**Crystals that contain silicon: transverse speeds of sound**

The table lists the transverse speeds of sound of 10 crystals that contain silicon, which we calculate with r2SCAN in the unnamed plane-wave code. The formula alone fixes the mean atomic mass, so the calculations do not affect it.

| crystal | structure | transverse speed of sound (km/s) | mean atomic mass (u) |
|---|---|---|---|
| MoSi2 | I4/mmm | 5.6 | 50.71 |
| Si5Ge | P3m1 | 4.8 | 35.51 |
| Zr3HfSi8 | Cm | 4.2 | 56.40 |
| Si7Ge5 | P3m1 | 4.2 | 46.65 |
| RhSi | P2_13 | 3.4 | 65.50 |
| TiPdSi | half-Heusler | 3.2 | 60.79 |
| NiPtSi2 | Pmn2_1 | 3.0 | 77.49 |
| TiTaSi2 | R-3m | 2.7 | 71.25 |
| Ta3Si | Pm-3n | 2.4 | 142.73 |
| Ir4SiGe3 | R3 | 2.1 | 126.86 |

The transverse speed of sound reaches its maximum for MoSi2 (5.6 km/s) and its minimum for Ir4SiGe3 (2.1 km/s). Where the mean atomic mass is higher, the transverse speed of sound is usually lower. An exception is MoSi2, whose mean atomic mass of 50.71 u is higher than that of Si5Ge (35.51 u), while its transverse speed of sound, 5.6 km/s, is higher than that of Si5Ge, 4.8 km/s.